## Calculated maximum atomic spin moments of crystals of space group P4/mmm

The calculations cover 13 crystals of space group P4/mmm. They were run with PBEsol in GPAW. The table collects the resulting maximum atomic spin moments. These calculations use structures that were relaxed with PBE. The mean atomic mass is not a calculated result. It follows directly from the formula.

```
crystal,mean atomic mass (u),max. spin moment of an atom (μB)
FeAuIr6,175.8,2.471
MnFe2Pt9,160.2,3.674
CeLuSn6,128.4,0.474
FeRe2SnC,111.8,1.214
TaNbCo2,97.9,1.316
MnCdPb2O4,80.7,2.587
Fe9NiPt2,79.3,2.819
CoCu2Ag,73.5,1.637
Mn2ZnPd,70.4,3.518
Fe4CoNi2Cu,57.9,2.595
Fe8Co7Ni,57.4,2.797
La2MnAl8,49.9,1.712
SrCaRu2O6,42.6,1.226
```

Compare the mean atomic mass with the maximum atomic spin moment. No clear pattern connects the two in this table. The range of the maximum atomic spin moment runs from 0.474 μB for CeLuSn6 to 3.674 μB for MnFe2Pt9.